The volume per atom, density and band gap given here for 11 crystals of space group I-4 are computed values. They come from PBEsol calculations carried out with GPAW 26.7.0. The mean atomic mass is not a calculated result. It follows directly from the chemical formula.

```
crystal,volume per atom (Å³),density (g/cm³),mean atomic mass (u),band gap (eV)
TlAgSn2P4,24.9,5.6,84.20,0.000
Cu2HgSnTe4,29.4,6.8,119.60,0.000
BaSrTiSnO6,12.9,6.3,48.75,3.058
Al4As3PO16,16.2,2.6,25.82,4.486
LiGa2AgTe4,29.5,5.4,95.58,1.036
Na2SrSiS4,24.5,2.5,36.24,2.444
CaMgMo2Se8,25.3,4.9,74.00,0.000
LaTiSnO6,13.4,5.5,44.61,0.000
LiGeBO4,10.2,3.6,22.05,4.518
ZnCu2SiSe4,20.8,5.3,67.06,0.646
YAlAg2H8,9.8,4.8,28.31,0.449
```

Sorting by density roughly sorts the crystals by mean atomic mass as well. Where the density is higher, the mean atomic mass is usually higher. Compare BaSrTiSnO6 with LiGa2AgTe4. The density is 6.3 g/cm³ for BaSrTiSnO6 and 5.4 g/cm³ for LiGa2AgTe4. The mean atomic mass, however, is 48.75 u for BaSrTiSnO6 and 95.58 u for LiGa2AgTe4, so that of BaSrTiSnO6 is lower. The heavier atoms of LiGa2AgTe4 do not make it the denser crystal. Each atom takes up more room, with 29.5 Å³ against 12.9 Å³ for BaSrTiSnO6. This difference in volume fully accounts for the lower density of LiGa2AgTe4. The 4 crystals that contain tin have a mean density of 6.0 g/cm³. For the others, the mean is 4.2 g/cm³. Calculations of this kind do not show whether all of these crystals can be made. Some of them exist only on paper.